**Table of mean nearest-neighbour distance, lattice parameter b and lattice parameter c for crystals of space group P2_12_12**

This table gives calculated mean nearest-neighbour distance, lattice parameter b and lattice parameter c for 6 crystals of space group P2_12_12. The method is PBEsol, and the calculations were done in Quantum ESPRESSO 7.5.

```
crystal	mean nearest-neighbour distance (Å)	b (Å)	c (Å)
HfTiO4	1.954	5.07	5.62
ZrHfO4	2.031	5.19	5.68
FeSeS	2.233	5.52	6.89
NbAlO4	1.919	4.94	5.49
SiGeO4	1.807	4.64	5.21
HfO2	2.053	5.14	4.89
```

FeSeS has the largest mean nearest-neighbour distance in the table, 2.233 Å. The smallest mean nearest-neighbour distance belongs to SiGeO4, at 1.807 Å. In most pairs of crystals, the one with the larger lattice parameter b also has the larger mean nearest-neighbour distance. Not every crystal fits. ZrHfO4 has the larger lattice parameter b (5.19 Å, against 5.14 Å for HfO2) but the smaller mean nearest-neighbour distance (2.031 Å, against 2.053 Å).